Using CP2K at the rev-vdW-DF2 level, we obtain the Fermi velocity, lattice parameter a and density of states near the Fermi level for 13 crystals with the rock-salt structure. The table below summarizes them.

| crystal | mean Fermi velocity (×10⁵ m/s) | a (Å) | DOS within 0.2 eV of the Fermi level (states/eV per atom) |
|---|---|---|---|
| LaSe | 8.047 | 6.1030 | 0.5 |
| ZrC | 5.658 | 4.6893 | 0.2 |
| YS | 8.868 | 5.5038 | 0.4 |
| ScSb | 6.555 | 5.8829 | 0.2 |
| InP | 7.223 | 5.5501 | 0.6 |
| TaC | 9.886 | 4.4481 | 0.3 |
| ScSe | 6.459 | 5.4566 | 0.6 |
| YSe | 8.533 | 5.7463 | 0.5 |
| MoN | 5.912 | 4.3388 | 0.9 |
| NbC | 8.024 | 4.4908 | 0.4 |
| CdO | 2.219 | 4.7612 | 0.3 |
| ZnSe | 4.839 | 5.3624 | 0.4 |
| ZrN | 10.195 | 4.5964 | 0.3 |

Among these crystals, LaSe has the largest lattice parameter a, 6.1030 Å, and MoN the smallest, 4.3388 Å. Across the table, the lattice parameter a and the density of states near the Fermi level vary without a recognizable pattern. The 3 crystals that contain carbon have a mean lattice parameter a of 4.5427 Å, the others one of 5.3301 Å.